Crystals that contain hydrogen: calculated volume per atom and maximum atomic spin moment

The volume per atom and maximum atomic spin moment shown in the table for 9 crystals that contain hydrogen are not measured but computed, using r2SCAN as implemented in the unnamed plane-wave code. Unlike the other columns, the mean atomic mass is not computed from the calculations. It is fixed by the formula alone.

| crystal | mean atomic mass (u) | volume per atom (Å³) | max. spin moment of an atom (μB) |
|---|---|---|---|
| Ba2Fe2H2Se2O (I4/mmm) | 62.48 | 18.95 | 3.5 |
| KErH2 (P-3m1) | 52.09 | 20.00 | 2.9 |
| KErZnH6 (P3m1) | 30.87 | 10.34 | 2.8 |
| FeNiH4 (Cmmm) | 19.76 | 6.71 | 2.4 |
| CrHO2 (Pnma) | 21.25 | 8.14 | 2.4 |
| CePrH6 (P4/mmm) | 35.88 | 9.98 | 2.1 |
| PrYH6 (P4/mmm) | 29.48 | 9.22 | 2.0 |
| CoH (rock salt) | 29.97 | 6.25 | 1.5 |
| CoPtH6 (R-3) | 32.51 | 7.13 | 0.9 |

Crystals with a larger maximum atomic spin moment tend to have a larger volume per atom as well, although this is a tendency rather than a strict rule. A counterexample is provided by FeNiH4, whose maximum atomic spin moment of 2.4 μB is larger than the 2.0 μB of PrYH6, while its volume per atom (6.71 Å³) is nevertheless smaller than the 9.22 Å³ of PrYH6. The maximum atomic spin moment ranges from 0.9 μB for CoPtH6 up to 3.5 μB for Ba2Fe2H2Se2O, so these two crystals mark the smallest and the largest maximum atomic spin moment in the table.